Calculated maximum zone-centre phonon frequency without LO shift, Young's modulus, density and bulk modulus for crystals that contain cobalt

This memo covers 10 crystals that contain cobalt. For each one the table gives maximum zone-centre phonon frequency without LO shift, Young's modulus, density and bulk modulus, as calculated with SevenNet-0 in SevenNet.

| crystal | max. phonon at Γ, no LO shift (cm⁻¹) | Young's modulus (GPa) | density (g/cm³) | bulk modulus (GPa) |
|---|---|---|---|---|
| Co2NiPt (Pmmm) | 254 | 211.38 | 12.7 | 247.26 |
| Co2NiPd (Pmmm) | 258 | 177.67 | 9.7 | 207.98 |
| FeCo3 (C2/m) | 251 | 146.55 | 8.7 | 187.48 |
| Co3Pd3Si2Ge (P-6) | 340 | 138.27 | 8.9 | 184.26 |
| TiAl8Co4 (I4/mmm) | 400 | 137.19 | 4.7 | 131.79 |
| Co3Cu5 (P2/m) | 247 | 127.17 | 8.9 | 163.58 |
| CoGe (P2_13) | 273 | 120.71 | 8.7 | 163.12 |
| Co2CuRu (C2/m) | 248 | 97.70 | 9.8 | 179.80 |
| Li3Co2AgO6 (C2/m) | 483 | 76.48 | 4.9 | 84.24 |
| NaCoCuS2 (P3m1) | 240 | 54.16 | 4.2 | 42.80 |

For density, the range runs from 4.2 g/cm³ for NaCoCuS2 up to 12.7 g/cm³ for Co2NiPt. Sorting by bulk modulus mostly sorts by density as well: crystals with a higher bulk modulus generally show a higher density. Compare FeCo3 with Co3Cu5: FeCo3 has the higher bulk modulus, 187.48 GPa against 163.58 GPa, and still its density is lower, 8.7 g/cm³ against 8.9 g/cm³.

Keep in mind that these calculations cannot show whether all of these crystals can be made. Some of them exist only on paper.